This table contains gap between filled and empty levels, defect formation energy and maximum shift of a host atom of 9 point defects in crystals that contain aluminium, computed at the PBEsol level with VASP.

| crystal | crystal structure | defect | gap between filled and empty levels (eV) | defect formation energy (eV) | max. shift of a host atom (Å) |
|---|---|---|---|---|---|
| ScAl2GaO6 | R3 | Sc-on-Ga antisite, cell of 40 atoms | 4.636 | -3.94 | 0.09 |
| Sc3AlN4 | P-43m | Al-on-Sc antisite, cell of 32 atoms | 2.465 | 0.73 | 0.14 |
| LiAlO2 | P4_12_12 | Al-on-Li antisite, cell of 32 atoms | 1.499 | 3.80 | 0.45 |
| GaAlP2 | R3m | Ga-on-Al antisite (site 1 of 2), −2.4% biaxial strain in the (0001) plane, cell of 32 atoms | 1.140 | 0.34 | 0.01 |
| Sc2AlIn2N5 | R3m | Al-on-In antisite (site 1 of 2), cell of 40 atoms | 0.911 | -2.27 | 0.14 |
| Al3Ga2Sb4P | R3m | Sb-on-Al antisite (next to 3 P and 1 Sb), cell of 30 atoms | 0.435 | 1.09 | 0.32 |
| ScAl2GaN4 | Pm | N vacancy (next to 1 Al, 1 Ga and 2 Sc), cell of 31 atoms | 0.208 | 3.61 | 0.19 |
| Al2GaAs2P | P3m1 | Li interstitial, cell of 25 atoms | 0.000 | 0.22 | 0.07 |
| AlGaCu2O4 | P-3m1 | O interstitial, cell of 33 atoms | 0.000 | 0.27 | 0.18 |

Crystals with a higher defect formation energy mostly have a larger maximum shift of a host atom as well. Not all crystals follow this pattern. For the Ga-on-Al antisite in GaAlP2, the defect formation energy is 0.34 eV and thus higher than the -2.27 eV of the Al-on-In antisite in Sc2AlIn2N5, while the maximum shift of a host atom of the Ga-on-Al antisite in GaAlP2 (0.01 Å) is smaller than that of the Al-on-In antisite in Sc2AlIn2N5 (0.14 Å). The defect formation energy is highest for the Al-on-Li antisite in LiAlO2 and lowest for the Sc-on-Ga antisite in ScAl2GaO6, with values of 3.80 eV and -3.94 eV respectively. Defect energies are given for neutral defects, with atoms exchanged with the pure elements.